The table below lists the Young's modulus and volume per atom of 11 crystals of space group Pm-3m, calculated with PET-OMat-S in UPET 0.3.1.

| crystal | Young's modulus (GPa) | volume per atom (Å³) |
|---|---|---|
| S | 65.2 | 17.2 |
| Sr4TeSe3 | 61.9 | 33.1 |
| NbV3C4 | 458.4 | 9.7 |
| Zr3TaC4 | 415.8 | 12.5 |
| LaB6 | 295.6 | 10.2 |
| Al8Co3Ni | 119.4 | 15.1 |
| Ti4C3N | 430.8 | 10.0 |
| HfTa3C4 | 457.4 | 11.5 |
| Ti3NbN4 | 372.9 | 10.0 |
| Al4As3P | 110.7 | 18.0 |
| La4BiSb3 | 63.8 | 35.6 |

The table suggests that the Young's modulus generally runs against the volume per atom: crystals whose volume per atom is larger mostly have a Young's modulus that is lower. Looking closely, HfTa3C4 and Ti3NbN4 do not fit the pattern. The volume per atom is 11.5 Å³ for HfTa3C4 and 10.0 Å³ for Ti3NbN4, while the Young's modulus is 457.4 GPa for HfTa3C4 and 372.9 GPa for Ti3NbN4, so the Young's modulus of HfTa3C4 is higher.